### Summary of calculated volume per atom, Debye temperature, Poisson's ratio and elastic constant C13 in crystals of space group R3m

This table covers 12 crystals of space group R3m. The volume per atom, Debye temperature, Poisson's ratio and elastic constant C13 shown for each were computed with PET-OMat-S, and the runs were done in UPET.

| crystal | volume per atom (Å³) | elastic Debye temperature (K) | Poisson's ratio | C13 (GPa) |
|---|---|---|---|---|
| CdTe | 36.38 | 155 | 0.33 | 20 |
| Ga3In4Sb7 | 33.77 | 197 | 0.28 | 19 |
| MnCdAsCl | 27.74 | 152 | 0.39 | 22 |
| SrZrPd2Bi2 | 26.31 | 202 | 0.29 | 37 |
| InBSb2 | 25.96 | 184 | 0.35 | 51 |
| LiSnTeSe | 25.39 | 212 | 0.26 | 17 |
| V4SeS7 | 17.91 | 317 | 0.27 | 26 |
| Hf2CoNiSi2 | 16.06 | 375 | 0.29 | 108 |
| Zr2W2C3 | 12.84 | 437 | 0.31 | 166 |
| CaFe4HgO8 | 12.53 | 430 | 0.32 | 83 |
| TiNbMoC2 | 12.28 | 578 | 0.28 | 142 |
| Sc4Al2InN7 | 10.86 | 741 | 0.25 | 86 |

Of all the crystals listed, CdTe has the largest volume per atom (36.38 Å³) and Sc4Al2InN7 the smallest (10.86 Å³). In general, crystals with a larger volume per atom have a lower Debye temperature, although the relation is only approximate. One exception is CdTe, with a volume per atom of 36.38 Å³ and a Debye temperature of 155 K, compared with MnCdAsCl, with a volume per atom of 27.74 Å³ and a Debye temperature of 152 K. Its volume per atom is larger, but its Debye temperature is higher.